The table lists the mean nearest-neighbour distance, band gap and formation energy of 10 crystals of space group R-3. All values were calculated with r2SCAN in the unnamed plane-wave code.

| crystal | mean nearest-neighbour distance (Å) | band gap (eV) | formation energy (eV/atom) |
|---|---|---|---|
| La3Au4 | 3.0311 | 0.00 | -0.91 |
| CoPtH6 | 1.6472 | 0.00 | 0.13 |
| CuAg3Au2Sn6 | 2.7361 | 0.00 | -0.01 |
| Sr2LaRuO6 | 2.1139 | 1.10 | -2.63 |
| Li2TaVO6 | 1.9012 | 1.72 | -2.65 |
| NbGaF6 | 1.9949 | 3.58 | -2.93 |
| CaSnO3 | 2.1021 | 3.79 | -2.49 |
| RbBiF6 | 2.1242 | 3.87 | -2.40 |
| Y2CdSiO6 | 1.9312 | 4.26 | -3.00 |
| AlGaO3 | 1.8775 | 4.98 | -2.69 |

In most pairs of crystals, the one with the larger band gap had the lower formation energy. RbBiF6 and Li2TaVO6 did not fit this. The band gap of RbBiF6 was larger (3.87 eV against 1.72 eV), but its formation energy, -2.40 eV/atom, was higher than the -2.65 eV/atom of Li2TaVO6.